The shear modulus, volume per atom and bulk modulus of 19 crystals of space group Pm that contain nitrogen were computed with UPET 0.3.1, using PET-MAD-S 1.6, and are shown in the following table.

| crystal | shear modulus (GPa) | volume per atom (Å³) | bulk modulus (GPa) |
|---|---|---|---|
| Zr2As3S12N | 11 | 25.18 | 21.39 |
| Al2Ga4Sb2PN3 | 34 | 18.61 | 77.89 |
| GaIn3As2N2 | 39 | 19.94 | 87.84 |
| GaIn3AsN3 | 41 | 16.97 | 108.59 |
| AlGa5As3PN2 | 52 | 18.14 | 90.09 |
| Ge5SnN8 | 67 | 13.01 | 155.76 |
| SiGeSnN4 | 67 | 12.92 | 148.78 |
| Si2PbN4 | 73 | 12.34 | 151.49 |
| ScAl2InN4 | 76 | 12.64 | 169.02 |
| YAl4Ga3N8 | 85 | 11.65 | 182.46 |
| ZrHf3Si2N2 | 87 | 14.90 | 146.86 |
| Zr5HfN4 | 95 | 14.67 | 146.67 |
| ScAl4Ga3N8 | 101 | 11.25 | 189.92 |
| Si3CN4 | 105 | 10.58 | 139.92 |
| ScInN2 | 119 | 11.92 | 196.97 |
| Ti4Ru2C3N3 | 123 | 10.05 | 246.14 |
| Ti4NbRuC3N3 | 141 | 10.13 | 243.31 |
| Hf2TaCN2 | 144 | 11.55 | 236.55 |
| B8PN7 | 312 | 6.56 | 321.87 |

The largest volume per atom in the table belongs to Zr2As3S12N, at 25.18 Å³. The smallest belongs to B8PN7, at 6.56 Å³. As a rule, the volume per atom is smaller where the shear modulus is higher, though the rule is not strict. One exception is Zr5HfN4. Its shear modulus is higher than that of Si2PbN4 (95 GPa against 73 GPa), and still its volume per atom, at 14.67 Å³, is larger than that of Si2PbN4, at 12.34 Å³.

It should be remembered that not all of these crystals need be makeable. The calculations do not decide this, and some exist only on paper.